Crystals of space group P4/mmm: volume per atom and density

The table holds calculated volume per atom and density for 12 crystals of space group P4/mmm. The method was PBE, and the program was VASP. The mean atomic mass needs no calculation of the crystal. The formula is enough.

| crystal | volume per atom (Å³) | density (g/cm³) | mean atomic mass (u) |
|---|---|---|---|
| Ga3W | 19.1 | 8.56 | 98 |
| Mo5Si2 | 15.8 | 8.03 | 77 |
| Dy3O2 | 22.2 | 7.75 | 104 |
| Pd4B | 18.8 | 7.71 | 87 |
| Zr3PdSe4 | 19.1 | 7.57 | 87 |
| Sn2PbO2 | 22.4 | 7.07 | 95 |
| GaBiSe2 | 25.8 | 7.01 | 109 |
| MgSn4N | 24.2 | 5.87 | 86 |
| InBSe2 | 20.5 | 5.74 | 71 |
| Nb2SnB2O | 17.5 | 5.41 | 57 |
| CdSn5O | 33.6 | 5.10 | 103 |
| Al2BC3 | 12.0 | 2.32 | 17 |

The volume per atom and the mean atomic mass mostly rise together. A crystal with a larger volume per atom usually has a higher mean atomic mass. The trend fails for MgSn4N and Ga3W. Their volume per atom values are 24.2 Å³ and 19.1 Å³. Their mean atomic mass values are 86 u and 98 u. The mean atomic mass of MgSn4N is lower, although its volume per atom is larger. On average, the volume per atom is 17.2 Å³ for the crystals that contain boron, of which there are 4. It is 22.8 Å³ for the rest. Keep in mind that volumes from PBE are usually slightly larger than measured ones. The densities are therefore slightly too low.